# Sheets that contain selenium compared by ionisation energy, electron affinity and minimum direct gap

The values in the following table, the ionisation energy, electron affinity and minimum direct gap of 13 sheets that contain selenium, were obtained from PBE calculations in CP2K. The geometries were taken from an earlier relaxation with PBE+D3(BJ), a method different from the one used here.

```
crystal                               form  ionisation energy (eV)  electron affinity (eV)  minimum direct gap (eV)
ZrHf3Se7S                     single layer                     5.7                    5.20                     0.53
PtSeS                             3 layers                     4.8                    4.59                     0.64
Ta2Se5                        single layer                     6.1                    5.32                     0.80
Pt2SnSe6                          2 layers                     5.1                    4.58                     0.81
PtSe2        parallel, Se over a deeper Se                     4.7                    4.45                     0.83
HfPt2Se6                          2 layers                     5.3                    4.68                     0.84
Ta2GaBiSe8                        2 layers                     5.4                    4.81                     0.85
Hf4PtSe2S8                    single layer                     6.0                    5.05                     0.95
Re3Te2Se2Br                   single layer                     5.8                    5.02                     1.00
WMoSe4                            2 layers                     5.0                    3.84                     1.33
HfSe2                             5 layers                     5.6                    5.13                     1.44
MoSe2                             4 layers                     5.0                    4.09                     1.50
WSe2               turned 180°, Se over Se                     5.0                    3.49                     1.72
```

At 5.32 eV, the electron affinity of Ta2Se5 is the largest in the table. At the other end stands WSe2, whose electron affinity of 3.49 eV is the smallest. The electron affinity and the ionisation energy largely go together: a larger electron affinity usually comes with a higher ionisation energy. PtSe2 and WSe2 provide a counterexample. The electron affinity of PtSe2 is larger (4.45 eV against 3.49 eV), but the ionisation energy of PtSe2 is lower (4.7 eV against 5.0 eV).